# Data set of crystals that contain boron with mean nearest-neighbour distance, density of states near the Fermi level and Fermi velocity

With vdW-DF-C09 in SIESTA, the mean nearest-neighbour distance, density of states near the Fermi level and Fermi velocity were calculated for 8 crystals that contain boron. The table collects the results. No calculation is needed for the mean atomic mass, which follows from the formula alone.

```
crystal  structure  mean atomic mass (u)  mean nearest-neighbour distance (Å)  DOS within 0.2 eV of the Fermi level (states/eV per atom)  mean Fermi velocity (×10⁵ m/s)
GaBPN         P3m1                 31.38                                 2.05                                                      0.160                           11.96
InBSbAs        R3m                 80.58                                 2.32                                                      0.343                            8.96
BSbP2         P3m1                 48.63                                 2.13                                                      0.250                           11.78
BSbN2          R3m                 40.15                                 1.75                                                      0.237                            5.00
CrB           Cmcm                 31.40                                 1.96                                                      0.663                            3.40
BSbAsP         R3m                 59.62                                 2.16                                                      0.233                           12.62
ZrHfB2      P4/mmm                 72.83                                 2.42                                                      0.564                            6.59
MoB           Cmcm                 53.38                                 2.08                                                      0.439                            5.82
```

Of all entries, ZrHfB2 has the largest mean nearest-neighbour distance (2.42 Å) and BSbN2 the smallest (1.75 Å). Crystals with a higher mean atomic mass mostly have a larger mean nearest-neighbour distance as well, though the rule does not hold for every pair. Against this tendency, BSbN2 has a higher mean atomic mass than GaBPN (40.15 u against 31.38 u) but a smaller mean nearest-neighbour distance (1.75 Å against 2.05 Å).